### Calculated net spin moments per atom for crystals of space group Pmm2

Using FLEUR MaX-R8.1 and LDA, I worked out the net spin moments per atom of 15 crystals of space group Pmm2. The results are gathered in the table. The structures themselves come from an earlier relaxation with PBEsol. The mean atomic mass in the table follows from the formula alone, not from any calculation.

| crystal | net moment per atom (μB) | mean atomic mass (u) |
|---|---|---|
| Fe3Co4Pd4Pt | 1.41 | 85.34 |
| NiPd2Pt | 0.30 | 116.65 |
| MnNiPd2 | 1.00 | 81.62 |
| GaCuSn2O6 | 0.00 | 46.67 |
| Co3Ni2Pd3 | 0.94 | 76.68 |
| MnFe2Pd4Pt5 | 1.05 | 130.64 |
| Co4Ni5Cu3 | 0.75 | 59.99 |
| Co11Rh | 1.43 | 62.60 |
| Co3Ni2Pt3 | 0.90 | 109.93 |
| CrFeNiPt | 0.00 | 90.40 |
| Fe3Co4Ni4Pt | 1.42 | 69.43 |
| Fe3Co4Ni5 | 1.38 | 58.06 |
| Co3Ni2Cu3 | 0.67 | 60.60 |
| CoNi2Cu2Rh | 0.54 | 67.72 |
| Fe2NiPt | 1.49 | 91.37 |

Splitting the table in two, I get a mean net spin moment per atom of 0.49 μB for the 4 crystals that contain copper and of 1.03 μB for the rest. There is no obvious pattern connecting the net spin moment per atom with the mean atomic mass in this set.